Calculations with PBEsol in VASP provided the substitution energy, change in volume per atom and maximum gap near the Fermi level of 6 iodine-doped crystals, which are listed in the table below.

```
crystal     crystal structure                     defect  substitution energy (eV)  change in volume (%)  max. gap near the Fermi level (eV)
Mg3Br4F2               I4/mmm  I-doped, cell of 36 atoms                     0.705                  1.17                                 3.0
Al2Se3                     Cc  I-doped, cell of 30 atoms                     1.657                  1.99                                 1.6
Ga2TeSO                  Imm2  I-doped, cell of 30 atoms                     0.904                  2.02                                 1.3
Cd4Te3Se                P-43m  I-doped, cell of 32 atoms                     0.670                  2.73                                 0.6
Be3CdSe3S                 R3m  I-doped, cell of 32 atoms                     2.793                  3.00                                 2.5
MgZn5Te3S3               P3m1  I-doped, cell of 36 atoms                     1.304                  3.37                                 0.4
```

Of all entries, I-doped Mg3Br4F2 shows the largest maximum gap near the Fermi level and I-doped MgZn5Te3S3 the smallest, with values of 3.0 eV and 0.4 eV. The table shows a tendency for the change in volume per atom to be smaller in crystals whose maximum gap near the Fermi level is larger. One counterexample is I-doped Be3CdSe3S, whose maximum gap near the Fermi level of 2.5 eV is larger than that of I-doped Ga2TeSO (1.3 eV). Its change in volume per atom of 3.00 % is nevertheless larger than the 2.02 % found for I-doped Ga2TeSO. The mean maximum gap near the Fermi level is 0.8 eV among the 3 crystals that contain tellurium and 2.4 eV among the others.